# Results for crystals that contain lithium: formation energy and minimum optical phonon frequency

The following table holds results for 11 crystals that contain lithium, namely their formation energy and minimum optical phonon frequency. These were computed with PBEsol in VASP.

<table>
<tr><th>crystal</th><th>structure</th><th>formation energy (eV/atom)</th><th>min. optical phonon at Γ (cm⁻¹)</th></tr>
<tr><td>Li3InN2</td><td>I4_1/amd</td><td>−0.182</td><td>−205</td></tr>
<tr><td>LiSiPb</td><td>P6_3/mmc</td><td>0.089</td><td>40</td></tr>
<tr><td>NaLi5P2</td><td>P3m1</td><td>−0.619</td><td>116</td></tr>
<tr><td>LiTiO2</td><td>I4_1/amd</td><td>−2.771</td><td>224</td></tr>
<tr><td>LiHg3O2</td><td>R-3m</td><td>−0.376</td><td>−203</td></tr>
<tr><td>NaLiNb2O6</td><td>R3</td><td>−2.621</td><td>126</td></tr>
<tr><td>LiAlS2</td><td>P6_3/mmc</td><td>−1.086</td><td>−161</td></tr>
<tr><td>Li4BrN</td><td>P-43m</td><td>−0.556</td><td>71</td></tr>
<tr><td>LiBiO2</td><td>I4_1/amd</td><td>−1.449</td><td>−184</td></tr>
<tr><td>SrLiO2</td><td>P4/mmm</td><td>−1.961</td><td>208</td></tr>
<tr><td>LiAlCl4</td><td>P-42c</td><td>−1.685</td><td>44</td></tr>
</table>

The two ends of the formation energy column are LiSiPb, whose value of 0.089 eV/atom is the highest, and LiTiO2, whose value of −2.771 eV/atom is the lowest. In this table, a higher minimum optical phonon frequency mostly goes along with a lower formation energy. This does not hold for Li4BrN and LiBiO2. Although Li4BrN has the higher minimum optical phonon frequency of the two (71 cm⁻¹ against −184 cm⁻¹), its formation energy is higher, at −0.556 eV/atom against −1.449 eV/atom. Likewise, LiSiPb has a higher minimum optical phonon frequency than LiHg3O2 (40 cm⁻¹ and −203 cm⁻¹), while its formation energy is higher than that of LiHg3O2 (0.089 eV/atom and −0.376 eV/atom). Among the crystals, 5 contain oxygen. Their mean formation energy is −1.836 eV/atom, compared with −0.673 eV/atom for the remaining ones. By convention, the phonon frequencies in this table are given as negative when they are imaginary. A structure with such a frequency is not stable in its present form.